## Table of degree of spin polarisation near the Fermi level, density of states near the Fermi level and maximum atomic spin moment for crystals that contain titanium

The table lists the degree of spin polarisation near the Fermi level, density of states near the Fermi level and maximum atomic spin moment of 12 crystals that contain titanium, calculated with WC in GPAW. These calculations start from structures that had already been relaxed with PBE. The mean atomic mass given for each crystal follows from its formula alone.

| crystal | degree of spin polarisation (%) | DOS within 0.2 eV of the Fermi level (states/eV per atom) | mean atomic mass (u) | max. spin moment of an atom (μB) |
|---|---|---|---|---|
| NaTiS2 (R-3m) | 25.07 | 0.593 | 33.74 | 0.354 |
| KTiS2 (R-3m) | 47.95 | 0.499 | 37.77 | 0.616 |
| TiGaInAs3 (P3m1) | 72.72 | 0.534 | 76.20 | 0.636 |
| LaTiO3 (P3m1) | 93.25 | 0.500 | 46.95 | 0.767 |
| TiCr2Ge6 (C222) | 2.86 | 0.458 | 65.29 | 0.920 |
| TiVO4 (I-4m2) | 93.55 | 0.546 | 27.13 | 0.943 |
| TiVO4 (Imm2) | 92.89 | 0.489 | 27.13 | 0.945 |
| TiFeB2 (Pmn2_1) | 5.91 | 0.602 | 31.33 | 1.260 |
| TiFeCoCu (P4mm) | 45.14 | 0.737 | 56.55 | 1.908 |
| TiFeCoPt (P4mm) | 67.49 | 0.916 | 89.43 | 2.157 |
| TiCr2Ga6 (C222) | 33.25 | 0.911 | 63.36 | 2.446 |
| TiCr2Sn6 (C222) | 4.98 | 0.682 | 96.01 | 2.806 |

There is a broad tendency for the density of states near the Fermi level and the maximum atomic spin moment to rise together, with some exceptions. The tendency does not hold for NaTiS2 and TiVO4 (Imm2). Although NaTiS2 has a higher density of states near the Fermi level (0.593 states/eV per atom, against 0.489 states/eV per atom for TiVO4 (Imm2)), its maximum atomic spin moment of 0.354 μB is smaller than the 0.945 μB of TiVO4 (Imm2).